## Calculated density of states near the Fermi level, defect formation energy and maximum shift of a host atom: point defects in crystals that contain carbon

Here 14 point defects in crystals that contain carbon are listed with density of states near the Fermi level, defect formation energy and maximum shift of a host atom. These values were calculated in the unnamed code with PBEsol.

\begin{tabular}{lrrrrr}
\hline
crystal & crystal structure & defect & DOS within 0.4 eV of the Fermi level (states/eV per atom) & defect formation energy (eV) & max. shift of a host atom (Å) \\
\hline
ThFe2SiC & Cmcm & Th-on-Fe antisite, cell of 30 atoms & 0.68 & 3.53 & 0.58 \\
V5Ga2C3 & R-3m & V-on-Ga antisite, cell of 40 atoms & 0.57 & 1.28 & 0.02 \\
TiCrC2 & R-3m & Ti vacancy, cell of 27 atoms & 0.50 & 5.72 & 0.18 \\
Ta2WMoC4 & Amm2 & C vacancy (next to 1 Mo, 3 Ta and 2 W), cell of 23 atoms & 0.48 & 1.40 & 0.04 \\
ZrHf2C3 & P-3m1 & Zr vacancy, cell of 23 atoms & 0.30 & 9.61 & 0.09 \\
Ti2CN & R-3m & N vacancy, cell of 27 atoms & 0.29 & 2.63 & 0.08 \\
Ge2Sn3C & P3m1 & Ge interstitial, cell of 25 atoms & 0.28 & 1.28 & 0.81 \\
TaW2Mo2C5 & P3m1 & H interstitial, cell of 41 atoms & 0.27 & -0.06 & 0.03 \\
Nb2WSi3C6 & P3m1 & Nb-on-W antisite, cell of 48 atoms & 0.26 & -1.00 & 0.08 \\
HfTaC2 & R-3m & H interstitial, cell of 29 atoms & 0.26 & 1.44 & 0.08 \\
Zr2CN & R-3m & O interstitial, cell of 29 atoms & 0.21 & -0.31 & 0.27 \\
TiW2CN2 & P-6m2 & N-on-C antisite, cell of 24 atoms & 0.20 & -0.39 & 0.01 \\
Si3C & Pm & Si vacancy (site 2 of 9), cell of 23 atoms & 0.19 & 0.44 & 1.14 \\
Si4C & C2/m & C-on-Si antisite (site 2 of 4), cell of 30 atoms & 0.12 & -0.98 & 0.43 \\
\hline
\end{tabular}

Crystals with a higher defect formation energy mostly have a higher density of states near the Fermi level as well. The rule has exceptions. Compare the N vacancy in Ti2CN with the V-on-Ga antisite in V5Ga2C3. The defect formation energy of the N vacancy in Ti2CN is higher: 2.63 eV against 1.28 eV. The density of states near the Fermi level of the N vacancy in Ti2CN is lower: 0.29 states/eV per atom against 0.57 states/eV per atom. The defect formation energy ranges from −1.00 eV for the Nb-on-W antisite in Nb2WSi3C6 to 9.61 eV for the Zr vacancy in ZrHf2C3. Defect energies are given for neutral defects. The reference for exchanged atoms is the pure elements.